For 14 films that contain tungsten, the work function, density of states near the Fermi level, surface energy and mean nearest-neighbour distance were obtained from PBE calculations in CP2K 2026.2 and are collected in the following table.

| crystal | crystal structure | film | work function (eV) | DOS within 0.2 eV of the Fermi level (states/eV per atom) | surface energy (J/m²) | mean nearest-neighbour distance (Å) |
|---|---|---|---|---|---|---|
| NiPtW(010) | Imm2 | 3.8 Å | 5.08 | 1.39 | 2.87 | 2.56 |
| TiW2(001) | Fmmm | 6.7 Å | 5.19 | 1.03 | 3.10 | 2.71 |
| CoWP(010) | Pnma | 3.8 Å | 4.54 | 1.03 | 2.30 | 2.30 |
| TaW2(001) | Fmmm | 6.8 Å | 4.96 | 0.94 | 3.37 | 2.76 |
| TiRu2W(110) | P4/mmm | 12.5 Å | 4.52 | 0.86 | 2.40 | 2.62 |
| WMo2(001) | Fmmm | 20.0 Å | 4.02 | 0.72 | 2.87 | 2.71 |
| WSiGe(001) | Cmcm | 11.5 Å | 4.51 | 0.62 | 1.93 | 2.57 |
| NbWO4(010) | Cmmm | 3.5 Å | 5.04 | 0.56 | 1.15 | 1.96 |
| TiWO4(100) | Cmmm | 13.3 Å | 4.83 | 0.53 | 0.76 | 1.92 |
| TiWN2(10-10) | P-3m1 | 7.3 Å | 4.33 | 0.52 | 2.12 | 2.08 |
| WSi2(100) | I4/mmm | 4.8 Å | 4.95 | 0.49 | 2.64 | 2.49 |
| WP2(010) | Cmc2_1 | 11.1 Å | 5.05 | 0.38 | 1.43 | 2.29 |
| WMoO4(010) | Cmmm | 14.0 Å | 5.33 | 0.37 | 1.20 | 1.96 |
| WN(10-10) | NiAs type | 9.8 Å | 5.12 | 0.30 | 1.10 | 2.15 |

The lowest surface energy is obtained for TiWO4(100), with 0.76 J/m², and the highest for TaW2(001), with 3.37 J/m². In most cases, the mean nearest-neighbour distance is larger where the surface energy is higher. A deviation is observed for NiPtW(010) compared with TiRu2W(110). Its surface energy is higher (2.87 J/m² against 2.40 J/m²), but its mean nearest-neighbour distance (2.56 Å) is smaller than that of TiRu2W(110) (2.62 Å). Likewise, CoWP(010) has a higher surface energy than WSiGe(001) (2.30 J/m² and 1.93 J/m², respectively), yet the mean nearest-neighbour distance of CoWP(010) is smaller (2.30 Å compared with 2.57 Å).